Listed below are 9 films with (010) faces together with their density of states near the Fermi level and work function, each obtained from a PBE calculation in SIESTA.

```
crystal         crystal structure                     film  DOS within 0.2 eV of the Fermi level (states/eV per atom)  work function (eV)
In8CuAu(010)                 C222                   11.9 Å                                                      0.489                 3.7
Zr2HfMoC4(010)                 Cm                    4.9 Å                                                      0.451                 3.2
Zr2VCoH6(010)                Amm2                    3.6 Å                                                      0.460                 2.8
TaVO4(010)                   Cmmm                    6.7 Å                                                      0.500                 4.6
MoSi2C3(010)                 Imm2                   14.5 Å                                                      0.379                 5.2
NiSi(010)                    Pnma                    8.4 Å                                                      0.422                 4.6
TiNbSi4(010)                 Amm2                    3.6 Å                                                      0.962                 4.5
Ta2Se2O3(010)                   –  13 Å, Se at the surface                                                      0.356                 4.3
Li2CuO2(010)                 Immm                    5.5 Å                                                      0.685                 3.4
```

In this table the work function and the density of states near the Fermi level vary without any obvious connection to one another. A mean work function of 4.8 eV is found for the 3 crystals that contain silicon, and one of 3.7 eV for those that do not. The largest work function in the table belongs to MoSi2C3(010) (5.2 eV). The smallest work function belongs to Zr2VCoH6(010) (2.8 eV).